In this example, 6 crystals that contain silver are compared. Their density, volume per atom and formation energy were calculated with r2SCAN, using the unnamed code. The mean atomic mass in the table is not a result of the calculations. It follows directly from the formula.

| crystal | mean atomic mass (u) | density (g/cm³) | volume per atom (Å³) | formation energy (eV/atom) |
|---|---|---|---|---|
| InNi2Ag (P4/mmm) | 85 | 9.871 | 14.30 | 0.037 |
| Al2CuAg (P3m1) | 56 | 6.204 | 15.08 | 0.002 |
| Ti3Ag (P6_3/mmc) | 63 | 6.126 | 17.04 | 0.131 |
| HfAgSn (P-62m) | 135 | 10.887 | 20.59 | −0.079 |
| ZnAg2SnS4 (Pmn2_1) | 66 | 4.772 | 22.97 | −0.507 |
| TlAgTe (Pnma) | 147 | 8.540 | 28.51 | −0.262 |

A higher formation energy mostly goes with a smaller volume per atom in this table, but not in every case. The trend does not hold everywhere. Compared with InNi2Ag, Ti3Ag has a higher formation energy (0.131 eV/atom against 0.037 eV/atom), but its volume per atom is larger (17.04 Å³ against 14.30 Å³). The volume per atom ranges from 14.30 Å³ for InNi2Ag to 28.51 Å³ for TlAgTe.